### Computed band gap and lattice parameter a of crystals of space group P-43m that contain selenium

Below are LDA values of band gap and lattice parameter a for 14 crystals of space group P-43m that contain selenium, obtained with CP2K.

```
crystal   band gap (eV)  a (Å)
Zn4SeS3           1.761   5.38
Cu3AsSe4          0.000   5.49
Zn4Se3S           1.366   5.52
Cd4SeS3           0.709   5.86
Hg4SeS3           0.000   5.89
Zn4Te3Se          1.072   5.92
Mg3CdSe4          1.777   5.95
Cd4Se3S           0.467   5.98
MgCd3Se4          0.843   6.01
Hg4Se3S           0.000   6.02
Cd3HgSe4          0.000   6.05
Hg3PbSe4          0.254   6.23
Hg4Te3Se          0.000   6.38
Rb4TiSe4          2.114   6.70
```

Extremes of lattice parameter a: Rb4TiSe4 at 6.70 Å and Zn4SeS3 at 5.38 Å. Band gap and lattice parameter a show no clear relation in this table. Replacing one element by its heavier group neighbours raises the lattice parameter a each time: Zn4SeS3 5.38 Å, Cd4SeS3 5.86 Å, Hg4SeS3 5.89 Å. The mean lattice parameter a is 5.61 Å for the 3 crystals that contain zinc and 6.05 Å for all others.

Band gaps from LDA are usually smaller than measured ones.